Reading a table of crystals with the bcc structure: density and volume per atom

The density and volume per atom of 12 crystals with the bcc structure appear in the table that follows. They come from calculations with PBEsol+D4, carried out in the unnamed code.

<table>
<tr><th>crystal</th><th>density (g/cm³)</th><th>volume per atom (Å³)</th></tr>
<tr><td>Tl</td><td>12.24</td><td>27.72</td></tr>
<tr><td>Cs</td><td>2.00</td><td>110.45</td></tr>
<tr><td>Ta</td><td>17.18</td><td>17.49</td></tr>
<tr><td>Ni</td><td>9.46</td><td>10.30</td></tr>
<tr><td>Bi</td><td>11.89</td><td>29.18</td></tr>
<tr><td>Cd</td><td>9.06</td><td>20.60</td></tr>
<tr><td>Ba</td><td>3.75</td><td>60.87</td></tr>
<tr><td>V</td><td>6.62</td><td>12.78</td></tr>
<tr><td>Al</td><td>2.77</td><td>16.18</td></tr>
<tr><td>W</td><td>19.70</td><td>15.50</td></tr>
<tr><td>Ag</td><td>10.94</td><td>16.37</td></tr>
<tr><td>Fe</td><td>8.71</td><td>10.65</td></tr>
</table>

The volume per atom does not follow the density in any obvious way here. The density of a crystal equals its mean atomic mass over its volume per atom. Taking the mass in u and the volume in Å³, we multiply by 1.6605 to express the density in g/cm³. The highest density in the table belongs to W, at 19.70 g/cm³, and the lowest to Cs, at 2.00 g/cm³.